### Table of band gap, lattice parameter c and volume per atom for crystals of space group Pmm2 that contain sulfur

Listed below are 6 crystals of space group Pmm2 that contain sulfur together with their band gap, lattice parameter c and volume per atom. All values were calculated with PBEsol using ABINIT.

```
crystal  band gap (eV)  c (Å)  volume per atom (Å³)
ZnPbSeS           0.35  6.460                  27.6
MgPbSeS           0.54  6.316                  30.0
PbSnS2            0.00  4.151                  24.9
CdPbSeS           0.81  6.415                  31.3
Pb2TeS            0.33  4.509                  30.5
YCuSO             0.00  4.114                  16.6
```

A tendency can be seen for the band gap to be larger in crystals whose lattice parameter c is larger. ZnPbSeS and MgPbSeS go against this. Although the lattice parameter c of ZnPbSeS (6.460 Å) is larger than that of MgPbSeS (6.316 Å), a smaller band gap is obtained for ZnPbSeS: 0.35 eV against 0.54 eV. Although the lattice parameter c is nearly the same for ZnPbSeS (6.460 Å) and CdPbSeS (6.415 Å), their band gap is not: 0.35 eV for ZnPbSeS, 0.81 eV for CdPbSeS. The lattice parameter c of ZnPbSeS, 6.460 Å, is the largest value in the table. At the other end, 4.114 Å is obtained for YCuSO. The 3 crystals that contain selenium have a mean lattice parameter c of 6.397 Å, the others one of 4.258 Å.